The table below lists the electron affinity and band gap of 8 films that contain oxygen, all calculated with HSE06@PBE in GPAW 26.7.0. The structures themselves come from an earlier relaxation with PBE.

| crystal | crystal structure | film | electron affinity (eV) | band gap (eV) |
|---|---|---|---|---|
| SnO2(100) | rutile | 4.8 Å | 6.166 | 3.218 |
| AgIO4(110) | I-42m | 11.1 Å | 5.934 | 2.173 |
| SiGeO4(010) | Pc | 21.4 Å | 4.740 | 4.715 |
| GaBiO3(001) | C2/m | 13.8 Å | 2.915 | 3.200 |
| MgSiO3(100) | C2/m | 18.8 Å | 2.853 | 6.250 |
| TaNO(010) | P2_1/c | 5.1 Å | 2.317 | 1.795 |
| LaAgO2(11-20) | R-3m | 7.7 Å | 1.609 | 3.885 |
| Ba2HfO4(001) | I4/mmm | 13.5 Å | 0.840 | 3.985 |

No clear link between band gap and electron affinity emerges from these rows. Similar band gaps, 3.218 eV for SnO2(100) and 3.200 eV for GaBiO3(001), go here with clearly different electron affinities, 6.166 eV and 2.915 eV.